# Results for crystals that contain arsenic: shear modulus, elastic constant C12 and Debye temperature

Here we look at 11 crystals that contain arsenic. For each one the table gives shear modulus, elastic constant C12 and Debye temperature, calculated with PET-MAD-S 1.6+D3(BJ) using UPET 0.3.1.

| crystal | structure | shear modulus (GPa) | C12 (GPa) | elastic Debye temperature (K) |
|---|---|---|---|---|
| In4SbAs3 | P-43m | 22.47 | 44 | 214.71 |
| GaAs | wurtzite | 40.84 | 43 | 323.55 |
| Al4SbAs3 | R3m | 35.97 | 41 | 347.60 |
| Ga5SbAs2P2 | R3m | 40.52 | 39 | 332.14 |
| Al3GaSbAs3 | R3m | 35.74 | 40 | 331.15 |
| In3As2P | P3m1 | 25.40 | 44 | 241.42 |
| SrCa2AsN | P4/mmm | 49.28 | 28 | 419.55 |
| In3As2P | I-4m2 | 25.52 | 31 | 241.93 |
| LiAsCl6 | R-3 | 13.66 | 11 | 260.82 |
| Al3As2P | P3m1 | 42.28 | 45 | 422.40 |
| Al5As3P2 | I-4m2 | 43.08 | 27 | 433.08 |

Of all the crystals here, SrCa2AsN has the highest shear modulus, with 49.28 GPa. The lowest shear modulus is found for LiAsCl6, with 13.66 GPa. Sorting the rows by shear modulus reveals a pattern. Crystals whose shear modulus is higher tend to have a Debye temperature that is higher, though not in every case. Not every pair fits. Compare GaAs (shear modulus 40.84 GPa, Debye temperature 323.55 K) with Al4SbAs3 (shear modulus 35.97 GPa, Debye temperature 347.60 K). The shear modulus is higher for GaAs, and yet the Debye temperature is lower. Of the crystals in the table, 3 contain indium. These have a mean shear modulus of 24.46 GPa. The other crystals have a mean of 37.67 GPa.